## Point defects in crystals that contain gallium: change in volume per atom and distance to the site's neighbours

Below are 13 point defects in crystals that contain gallium with their change in volume per atom and distance to the site's neighbours. All values were calculated with PBE using the unnamed code.

| crystal | crystal structure | defect | change in volume (%) | mean distance to neighbours (Å) |
|---|---|---|---|---|
| GaInCu2O4 | P-3m1 | 6.25% Cl | 3.47 | 2.19 |
| GaInO3 | Cm | F-doped, cell of 30 atoms | 3.27 | 2.06 |
| AlGa2As2P | P3m1 | Sn-doped, cell of 24 atoms | 2.17 | 2.60 |
| Ga2O3 | Ia-3 | F-doped, cell of 40 atoms | 2.02 | 2.20 |
| Ga4In3As2P5 | Cm | 16.7% Sn | 1.20 | 2.63 |
| AlGa2AsP2 | P3m1 | Se-doped, cell of 24 atoms | 1.05 | 2.56 |
| La3Ga2In3Tl | P3 | Cd-doped, cell of 27 atoms | 1.00 | 3.24 |
| GaP | wurtzite | Mg-doped, cell of 36 atoms | 0.87 | 2.49 |
| Ga3InSb2As2 | P3m1 | Mg-doped, +1.6% biaxial strain in the (0001) plane, cell of 32 atoms | 0.47 | 2.70 |
| Ga3In2Sb5 | C2 | Si-doped, cell of 30 atoms | 0.24 | 2.66 |
| AlGaPN | Pm | 16.7% C | -0.18 | 2.02 |
| GaAlSb2 | R3m | Ge-doped, cell of 64 atoms | -0.70 | 2.50 |
| Al4Ga4Sb5As3 | Cm | P-doped, cell of 32 atoms | -2.41 | 2.46 |

Sorting by distance to the site's neighbours gives no recognisable order in change in volume per atom. F-doped GaInO3 (distance to the site's neighbours 2.06 Å) and AlGaPN with 16.7% C (distance to the site's neighbours 2.02 Å) are close in distance to the site's neighbours but differ clearly in change in volume per atom, 3.27 % against -0.18 %. The largest distance to the site's neighbours in the table belongs to Cd-doped La3Ga2In3Tl (3.24 Å), the smallest to AlGaPN with 16.7% C (2.02 Å).